Listed below are 10 crystals that contain antimony together with their band gaps. These values were obtained from PBE calculations in GPAW. The crystal structures used here had previously been relaxed with PBEsol. The mean atomic mass listed in the table is obtained from the formula and not from the calculations.

| crystal | band gap (eV) | mean atomic mass (u) |
|---|---|---|
| In3Au2Sb (R3m) | 0.000 | 143.36 |
| Sn2Sb2Te5 (P1) | 0.000 | 124.33 |
| GaIn5SbAs5 (Cm) | 0.000 | 95.02 |
| Ga2In6SbAs7 (Amm2) | 0.000 | 92.16 |
| Sc2Sb2Te3S3 (Cm) | 1.028 | 81.24 |
| Ga4Sb2AsP (Cm) | 0.262 | 78.54 |
| Al3Ga3Sb5P (Cm) | 0.389 | 77.49 |
| Sb3AsS3 (R3m) | 1.470 | 76.63 |
| AlRuSb2O6 (C2/m) | 0.000 | 46.76 |
| LiNbAlSbO6 (Pm) | 2.746 | 34.46 |

The data indicate that band gap and mean atomic mass tend to move in opposite directions. A larger band gap is mostly accompanied by a lower mean atomic mass. One exception is Sc2Sb2Te3S3, compared with AlRuSb2O6. Although the band gap of Sc2Sb2Te3S3 is larger (1.028 eV against 0.000 eV), its mean atomic mass (81.24 u) is higher than that of AlRuSb2O6 (46.76 u). For the 3 crystals in the table that contain indium, the mean band gap amounts to 0.000 eV. The remaining crystals average 0.842 eV.